Results for distance to the site's neighbours and change in volume per atom of point defects in crystals that contain aluminium

The distance to the site's neighbours and change in volume per atom of 9 point defects in crystals that contain aluminium were calculated with PBEsol by means of GPAW. The values are reported in the table below.

```
crystal      crystal structure                      defect  mean distance to neighbours (Å)  change in volume (%)
Al2GaSb3                  P3m1                      25% Zn                           2.6099                 -1.35
AlIn2SbAs2                P3m1                      25% Cd                           2.6480                 -1.18
CaAl2              cubic Laves  Ge-doped, cell of 24 atoms                           2.8394                 -0.56
ScAl2Ga3As6               P31m  Ti-doped, cell of 36 atoms                           2.4669                  0.62
Al4NiCuW2               P4/mmm                      25% Nb                           2.7450                  1.27
Al7InN8                   P3m1                     12.5% C                           1.9876                  1.30
Al3Rh               Cu3Au type  Au-doped, cell of 32 atoms                           2.7855                  1.51
AlBN2                     P3m1  Si-doped, cell of 36 atoms                           1.7655                  2.42
AlCo                     P-3m1                    16.7% Sn                           2.8950                  7.44
```

Among the crystals listed, AlCo with 16.7% Sn has the largest change in volume per atom, at 7.44 %, whereas the smallest change in volume per atom, -1.35 %, belongs to Al2GaSb3 with 25% Zn. Within this set of crystals, the distance to the site's neighbours shows no evident dependence on the change in volume per atom.